**Density of states near the Fermi level and volume per atom of crystals that contain tungsten, calculated values**

This brief covers 10 crystals that contain tungsten. Their density of states near the Fermi level and volume per atom, as listed in the table, were calculated with PBEsol in VASP 6.6.1.

| crystal | structure | DOS within 0.2 eV of the Fermi level (states/eV per atom) | volume per atom (Å³) |
|---|---|---|---|
| NbW3C2N2 | Pmm2 | 0.21 | 10.3 |
| WMoB4 | R3m | 0.30 | 9.0 |
| ZrTaWC3 | P3m1 | 0.34 | 11.2 |
| ZrW2MoN4 | P3m1 | 0.36 | 10.4 |
| Zr2TiWSi4 | Pm | 0.53 | 15.7 |
| NbW | Cmme | 0.62 | 16.5 |
| V2W3 | C2/m | 0.64 | 14.6 |
| TaPtIrW | Pmm2 | 0.66 | 15.3 |
| Ti2W2SiGe | P4mm | 0.68 | 15.6 |
| Ta2W | P-3m1 | 1.10 | 17.4 |

As a rule, though not without exception, the crystals with a higher density of states near the Fermi level also show a larger volume per atom. The tendency does not hold for V2W3 compared with Zr2TiWSi4. Although the density of states near the Fermi level of V2W3 is higher, 0.64 states/eV per atom as opposed to 0.53 states/eV per atom, its volume per atom of 14.6 Å³ is smaller than the 15.7 Å³ of Zr2TiWSi4. The 3 crystals that contain tantalum have a mean density of states near the Fermi level of 0.70 states/eV per atom, compared with 0.48 states/eV per atom for the rest. In terms of density of states near the Fermi level, Ta2W (1.10 states/eV per atom) and NbW3C2N2 (0.21 states/eV per atom) mark the two ends of the range.